Listed below are the density of states near the Fermi level and work function of 17 films that contain aluminium, as obtained from calculations at the PBE level with CP2K 2026.2.

| crystal | crystal structure | film | DOS within 0.2 eV of the Fermi level (states/eV per atom) | work function (eV) |
|---|---|---|---|---|
| Al5W2(11-20) | – | 10 Å, W at the surface | 0.60 | 4.592 |
| VAl3(100) | I4/mmm | 5.7 Å | 0.73 | 4.590 |
| Al2Ni3Sb2(010) | Cm | 5.9 Å | 0.59 | 4.587 |
| Al2CoPt2(010) | Imm2 | 3.7 Å | 0.73 | 4.575 |
| AlNi(001) | P2_13 | 9.3 Å | 0.37 | 4.473 |
| AlIn2(001) | – | 14 Å, Al at the surface | 0.51 | 4.425 |
| TiAlCoNi(110) | P4mm | 8.4 Å | 0.77 | 4.413 |
| Al6Co(100) | – | 9 Å, Al at the surface | 0.47 | 4.330 |
| Al2In2CoAu(11-20) | R-3m | 4.2 Å | 0.67 | 4.133 |
| AlCu(111) | – | 8 Å, Al at the surface | 0.31 | 4.128 |
| Al5Mo(10-10) | P6_322 | 8.5 Å | 0.52 | 4.101 |
| AlInB2N4(010) | – | 10 Å, In at the surface | 0.22 | 4.100 |
| Al2Cu2Pt(001) | C2/m | 8.9 Å | 0.32 | 3.913 |
| Sc2Al(11-20) | – | 7 Å, Sc at the surface | 1.32 | 3.884 |
| Ti5Al3Si2(110) | – | 10 Å, Si at the surface | 0.82 | 3.769 |
| Y3Al2(100) | P4_2/mnm | 16.5 Å | 1.12 | 3.279 |
| Ba2Ca3Al5Si5(11-20) | – | 10 Å, Ba at the surface | 0.42 | 3.147 |

No clear relation between density of states near the Fermi level and work function is apparent in this table. With a density of states near the Fermi level of 1.32 states/eV per atom, Sc2Al(11-20) stands at the top of the set. AlInB2N4(010) stands at the bottom, with 0.22 states/eV per atom.